# Calculated density and volume per atom for a set of crystals that contain oxygen

I calculated the density and volume per atom of 11 crystals that contain oxygen with PET-OMat-S in UPET. The results are in the table.

```
crystal            density (g/cm³)  volume per atom (Å³)
CoBiO3 (P4mm)                9.014                 11.64
Zr2HfNbO8 (Pmm2)             7.112                 11.32
Nd2VZnO6 (P4/mmm)            6.890                 12.07
GdScO3 (Pnma)                6.494                 12.80
Ba2LaCu3O7 (Pmmm)            6.427                 14.23
ZnCdNi4O8 (I-4)              5.910                 10.85
LiLaNb2O7 (I-4m2)            4.753                 14.09
Mg3ZnO4 (Cmmm)               4.293                  9.78
ZrTiO4 (P2/c)                4.272                 13.16
ScGaB2O6 (R-3)               4.020                  9.60
MgO (P6_3/mmc)               2.938                 11.39
```

For this set, the volume per atom and the density appear unrelated. Density is the mean atomic mass in u divided by the volume per atom in Å³, multiplied by 1.6605 to give g/cm³. For Zr2HfNbO8 and MgO, the volume per atom hardly differs (11.32 Å³, 11.39 Å³), while the density does (7.112 g/cm³, 2.938 g/cm³). The density is highest for CoBiO3 (9.014 g/cm³) and lowest for MgO (2.938 g/cm³).